**Mean nearest-neighbour distance and formation energy of crystals of three elements: Calculated Values**

The mean nearest-neighbour distance and formation energy of 11 crystals of three elements were computed in UPET at the PET-OMat-S level and are listed here.

```
crystal,structure,mean nearest-neighbour distance (Å),formation energy (eV/atom)
InNi2Sb,P4/mmm,2.7673,0.038
ZnNiSn2,P-3m1,2.5874,-0.155
Al5Sb4As,R3m,2.6294,-0.191
VWSi4,Amm2,2.5406,-0.193
In5Au6Bi,R32,2.8439,-0.211
Al6CuIr,P-6m2,2.5178,-0.302
AlIn2N3,P3m1,2.0352,-0.358
GaAlAs2,C222,2.4841,-0.405
Ta4VC5,R-3m,2.1982,-0.591
AlCuS2,P6_3/mmc,2.2156,-0.718
HfPbN2,Ima2,2.1297,-0.750
```

The formation energy ranges from -0.750 eV/atom for HfPbN2 to 0.038 eV/atom for InNi2Sb. Where the formation energy is higher, the mean nearest-neighbour distance is usually larger too. Compare ZnNiSn2 with In5Au6Bi: the formation energy is -0.155 eV/atom against -0.211 eV/atom, while the mean nearest-neighbour distance is 2.5874 Å against 2.8439 Å, so ZnNiSn2 has the smaller mean nearest-neighbour distance despite the higher formation energy. Of the crystals listed, 3 contain indium. Their mean formation energy is -0.177 eV/atom, while that of the others is -0.413 eV/atom.